**Aluminium interstitials: calculated maximum gap near the Fermi level and defect formation energy**

The following table gives calculated values of maximum gap near the Fermi level and defect formation energy for 18 aluminium interstitials. The calculations were carried out in Quantum ESPRESSO at the PBE level.

| crystal | crystal structure | defect | max. gap near the Fermi level (eV) | defect formation energy (eV) |
|---|---|---|---|---|
| Al4GaAs5 | R3m | Al interstitial, cell of 31 atoms | 0.315 | 3.3 |
| Al7GaP2N6 | Cm | Al interstitial, cell of 33 atoms | 0.334 | 2.9 |
| Al5BP6 | Cm | Al interstitial, cell of 37 atoms | 0.339 | 1.7 |
| AlGa3In2N6 | Cm | Al interstitial, cell of 37 atoms | 0.461 | 5.3 |
| AlInAsP | R3m | Al interstitial, cell of 29 atoms | 0.505 | 2.8 |
| AlAs | zinc blende | Al interstitial, cell of 33 atoms | 0.752 | 4.6 |
| AlGa3InN5 | Cm | Al interstitial, cell of 31 atoms | 0.828 | 5.0 |
| AlGaS3 | C2/m | Al interstitial, cell of 31 atoms | 0.848 | 1.4 |
| AlSb | zinc blende | Al interstitial, cell of 33 atoms | 0.880 | 2.7 |
| YAlInN3 | P3m1 | Al interstitial, cell of 25 atoms | 0.948 | 4.7 |
| AlGaInP3 | Imm2 | Al interstitial, cell of 31 atoms | 1.131 | 3.3 |
| TaNbAl2Pb4O12 | I4/mmm | Al interstitial, cell of 41 atoms | 1.133 | 2.3 |
| AlIn3O6 | R3 | Al interstitial, cell of 41 atoms | 1.178 | 1.3 |
| GaAlN2 | P3m1 | Al interstitial, cell of 37 atoms | 1.288 | 7.2 |
| AlGaIn2O6 | P-6m2 | Al interstitial, cell of 31 atoms | 1.351 | 1.4 |
| Al2O3 | R3m | Al interstitial, cell of 36 atoms | 1.516 | 6.1 |
| CsAlO2 | Fd-3m | Al interstitial, cell of 33 atoms | 1.666 | 6.0 |
| Al2GaInO6 | R3 | Al interstitial, cell of 41 atoms | 2.138 | 3.3 |

Comparing the defect formation energy with the maximum gap near the Fermi level, we find no consistent pattern in these data.